The outward shift of the neighbours, maximum shift of a host atom and defect formation energy of point defects in crystals that contain tin from calculation

Table 1 lists the outward shift of the neighbours, maximum shift of a host atom and defect formation energy of 14 point defects in crystals that contain tin. I calculated all values with PET-MAD-S 1.6 in UPET.

| crystal | crystal structure | defect | mean outward shift of neighbours (Å) | max. shift of a host atom (Å) | defect formation energy (eV) |
|---|---|---|---|---|---|
| GeSnSeS | R3m | Se-on-S antisite, cell of 28 atoms | 0.0 | 0.069 | 0.09 |
| NiAg2Sn | P4/nmm | Ag-on-Sn antisite, cell of 32 atoms | 0.0 | 0.070 | 0.54 |
| SrSnP | P4/nmm | Sr vacancy, cell of 23 atoms | 0.0 | 0.085 | 5.03 |
| CuAuSn2 | P3m1 | Cu-on-Sn antisite (site 4 of 6), cell of 36 atoms | -0.1 | 0.096 | 1.25 |
| Pt3Sn4 | R-3m | Sn vacancy (6-fold site), cell of 27 atoms | 0.1 | 0.126 | 2.31 |
| NbSnS2 | P6_3/mmc | Sn-on-Nb antisite, cell of 32 atoms | 0.1 | 0.143 | 4.74 |
| ZnSnAs2 | R3m | As-on-Zn antisite, cell of 28 atoms | 0.1 | 0.164 | 1.92 |
| Si5GeSnPb | Cm | Sn-on-Si antisite (site 3 of 3), cell of 32 atoms | 0.2 | 0.186 | 0.07 |
| Si4Ge3Sn | Pmm2 | Si vacancy (site 1 of 4), cell of 31 atoms | -0.2 | 0.239 | 3.69 |
| Sn2Pb3SeS4 | Cm | Pb vacancy (site 2 of 3), cell of 29 atoms | 0.2 | 0.240 | 1.13 |
| Mg2SiSnN4 | Ama2 | Si-on-Sn antisite, cell of 32 atoms | -0.3 | 0.286 | -2.56 |
| SnSb2Te4 | – | Te vacancy (6-fold site), sheet, cell of 27 atoms | -0.1 | 0.407 | 1.64 |
| Si9GeSn2 | P31m | Si vacancy (next to 1 Ge, 1 Si and 2 Sn), cell of 35 atoms | -0.3 | 0.447 | 2.18 |
| Si11Sn | Cm | Si vacancy (site 10 of 11), cell of 23 atoms | -0.4 | 1.587 | 2.67 |

The defect formation energy ranges from -2.56 eV for the Si-on-Sn antisite in Mg2SiSnN4 to 5.03 eV for the Sr vacancy in SrSnP. The defect formation energy and the outward shift of the neighbours show no consistent relation across these crystals. The defects considered here carry no charge. Their energies are referenced to the pure elements, with which atoms are exchanged.